## Outward shift of the neighbours, maximum shift of a host atom and defect formation energy of cobalt vacancies

For 8 cobalt vacancies, the outward shift of the neighbours, maximum shift of a host atom and defect formation energy were calculated with PBE using Quantum ESPRESSO, and the results are collected in the table.

```
crystal	crystal structure	defect	mean outward shift of neighbours (Å)	max. shift of a host atom (Å)	defect formation energy (eV)
Sr2Co2O5	P4/mmm	Co vacancy (14-fold site), cell of 35 atoms	0.19	0.19	2.25
Co	I4/mmm	Co vacancy, +2.4% biaxial strain in the (001) plane, cell of 26 atoms	0.00	0.04	1.85
ScCo2	cubic Laves	Co vacancy, cell of 23 atoms	-0.02	0.03	1.95
Nb4CoP	P4/mcc	Co vacancy, cell of 23 atoms	-0.02	0.07	2.67
CoNiCu	P3m1	Co vacancy, cell of 26 atoms	-0.02	0.05	1.43
Al3Co	P4/mmm	Co vacancy, cell of 31 atoms	-0.03	0.13	1.38
CoSi	P2_13	Co vacancy, cell of 31 atoms	-0.04	0.09	1.41
Co3Sn2S2	R-3m	Co vacancy, cell of 27 atoms	-0.17	0.22	0.52
```

Of the crystals in the table, the Co vacancy in Nb4CoP had the highest defect formation energy, at 2.67 eV, and the Co vacancy in Co3Sn2S2 the lowest defect formation energy, at 0.52 eV. The defect formation energy and the outward shift of the neighbours mostly rose together: crystals with a higher defect formation energy generally showed a larger outward shift of the neighbours. Comparing the Co vacancy in Nb4CoP with the Co vacancy in Co went against the tendency: the defect formation energy of the Co vacancy in Nb4CoP was higher (2.67 eV against 1.85 eV), yet its outward shift of the neighbours was smaller (-0.02 Å against 0.00 Å).

The defect energies were for neutral defects, with atoms added or removed by exchange with the pure elements.